### Computed extinction coefficient at 193 nm and refractive index at 589 nm for crystals of four elements

The table below has 8 crystals of four elements in it. The columns are extinction coefficient at 193 nm and refractive index at 589 nm. None of it is measured. It all comes from r2SCAN (shifted to the PBE0 gap) runs in VASP 6.6.1.

```
crystal      structure  extinction coefficient at 193 nm  refractive index at 589 nm
ScAg2AsS4         P2/m                               2.5                       3.818
CuSiAsS            R3m                               2.2                       3.153
Ca12Si3SnO4      Im-3m                               1.9                       3.149
Ca6SiSnO2       P4/mmm                               1.8                       3.123
Ca12SiSn3O4      Im-3m                               1.8                       3.114
CdCu2GeSe4       I-42m                               1.5                       3.262
MgAg2GeSe4         I-4                               1.4                       2.655
LaScAl2O6        P-3m1                               0.2                       1.871
```

Put the refractive index at 589 nm next to the extinction coefficient at 193 nm. Mostly, when one goes up, so does the other. Here's an exception. The refractive index at 589 nm of CdCu2GeSe4, 3.262, is higher than the 3.149 of Ca12Si3SnO4. Even so, the extinction coefficient at 193 nm of CdCu2GeSe4 is lower: 1.5, where Ca12Si3SnO4 has 1.9.